This memo reports surface energy and mean nearest-neighbour distance for 6 films that contain platinum. All values come from r2SCAN+SOC calculations in the unnamed code.

```
crystal	crystal structure	film	surface energy (J/m²)	mean nearest-neighbour distance (Å)
AgPtBi2(10-10)	P-3m1	3.8 Å	0.4	2.7780
Mg2PtSn(11-20)	P6_3/mmc	11.5 Å	0.9	2.6835
Mg2Pt(101)	I4/mcm	14.7 Å	1.2	2.6544
Mg2TaPt3(110)	P4/mmm	8.1 Å	1.9	2.7072
PdPtSi2(010)	Pmc2_1	12.0 Å	2.1	2.3947
Pt3Ru2(10-11)	R-3m	9.4 Å	2.4	2.6304
```

In general, where the mean nearest-neighbour distance is larger, the surface energy is lower. Mg2TaPt3(110) and Mg2PtSn(11-20) go the other way. Mg2TaPt3(110) has the larger mean nearest-neighbour distance, 2.7072 Å against 2.6835 Å, and still its surface energy is higher, 1.9 J/m² against 0.9 J/m². AgPtBi2(10-10) has the largest mean nearest-neighbour distance in the table, at 2.7780 Å, and PdPtSi2(010) the smallest, at 2.3947 Å.